## Table of density, lattice parameter c and maximum zone-centre phonon frequency without LO shift for crystals with the hcp structure

Below are 8 crystals with the hcp structure with their density, lattice parameter c and maximum zone-centre phonon frequency without LO shift. The values come from PET-OMat-S calculations run in UPET.

| crystal | density (g/cm³) | c (Å) | max. phonon at Γ, no LO shift (cm⁻¹) |
|---|---|---|---|
| Zn | 7.2 | 4.7311 | 169 |
| Sm | 7.3 | 5.9155 | 60 |
| Nb | 8.2 | 5.2529 | 237 |
| Co | 9.1 | 4.0110 | 264 |
| Lu | 9.8 | 5.5192 | 114 |
| Pd | 11.5 | 4.6122 | 205 |
| Rh | 12.1 | 4.3898 | 242 |
| W | 18.4 | 4.9752 | 198 |

Crystals with a higher maximum zone-centre phonon frequency without LO shift tend to have a smaller lattice parameter c. Not every crystal fits. Nb has the higher maximum zone-centre phonon frequency without LO shift (237 cm⁻¹, against 169 cm⁻¹ for Zn) but the larger lattice parameter c (5.2529 Å, against 4.7311 Å). The maximum zone-centre phonon frequency without LO shift is highest for Co, at 264 cm⁻¹, and lowest for Sm, at 60 cm⁻¹.